## Calculated density of states near the Fermi level and Fermi velocity of crystals of space group P4/mmm

We calculate the density of states near the Fermi level and Fermi velocity of 8 crystals of space group P4/mmm. We use PBEsol and run the calculations in Elk. The table below shows the results. PBE provides the relaxed structures. The calculations here start from them. The mean atomic mass is not a calculated result. It follows from the formula alone.

```
crystal  DOS within 0.2 eV of the Fermi level (states/eV per atom)  mean atomic mass (u)  mean Fermi velocity (×10⁵ m/s)
CdSnSeS                                                        0.2                 85.54                           7.222
AlGa                                                           0.4                 48.35                          14.488
TaWC2                                                          0.4                 97.20                           8.421
AlIn                                                           0.4                 70.90                          14.536
ZnSnSe2                                                        0.5                 85.51                           5.564
TaWSi2                                                         0.7                105.24                           5.560
TaWGe2                                                         0.8                127.51                           4.724
TiAl                                                           0.9                 37.42                           3.686
```

Crystals with a higher Fermi velocity mostly have a lower density of states near the Fermi level. CdSnSeS has a Fermi velocity of 7.222 ×10⁵ m/s and a density of states near the Fermi level of 0.2 states/eV per atom. AlGa has a higher Fermi velocity, 14.488 ×10⁵ m/s. Its density of states near the Fermi level, 0.4 states/eV per atom, is nonetheless higher. This pair goes against the trend. Replace one element by the next one down its group: TaWC2 8.421 ×10⁵ m/s, TaWSi2 5.560 ×10⁵ m/s, TaWGe2 4.724 ×10⁵ m/s. The Fermi velocity decreases at each step.